## Calculated ionisation energy, electron affinity and minimum direct gap of films that contain germanium

For 12 films that contain germanium, the ionisation energy, electron affinity and minimum direct gap given here were calculated with LAK, using VASP. All structures used here were previously relaxed with PBEsol.

```
crystal           crystal structure                               film  ionisation energy (eV)  electron affinity (eV)  minimum direct gap (eV)
Ge4Cl(0001)                       –  13 Å, H-capped, Cl at the surface                    6.15                     5.4                    0.760
SiGeO4(001)                  P2_1/c                              4.7 Å                    8.76                     3.4                    5.327
Ag2GeS3(100)                 Cmc2_1                             17.5 Å                    5.83                     4.3                    1.534
InAgGe2O6(11-20)                R-3                             10.4 Å                    7.19                     5.5                    1.781
Ge4H(0001)                        –   13 Å, H-capped, H at the surface                    4.53                     3.7                    0.849
MgGe3SnO8(100)                    –            10 Å, Sn at the surface                    6.35                     2.3                    4.143
GeSnTe2(010)                     Cm                              6.4 Å                    4.44                     4.0                    0.449
Ge2SnO6(001)                   C2/c                              5.3 Å                    7.13                     5.4                    1.968
HgGeSe2(100)                 Pmn2_1                              9.8 Å                    5.48                     5.0                    0.771
Ge4Br(0001)                       –  13 Å, H-capped, Br at the surface                    5.66                     4.9                    0.742
Ge3N4(0001)                  P6_3/m                              7.7 Å                    6.21                     4.9                    1.327
GeO2(001)                  P4_12_12                              9.0 Å                    8.41                     5.9                    2.508
```

Crystals with a larger minimum direct gap tend, on the whole, to have a higher ionisation energy as well. The tendency does not hold for Ge4H(0001) and Ge4Cl(0001). With a minimum direct gap of 0.849 eV, Ge4H(0001) exceeds Ge4Cl(0001) (0.760 eV) in this respect, but its ionisation energy of 4.53 eV is lower than that of Ge4Cl(0001), which is 6.15 eV. A mean minimum direct gap of 3.145 eV is found for the 5 entries that contain oxygen, compared with 0.919 eV for the rest of the table.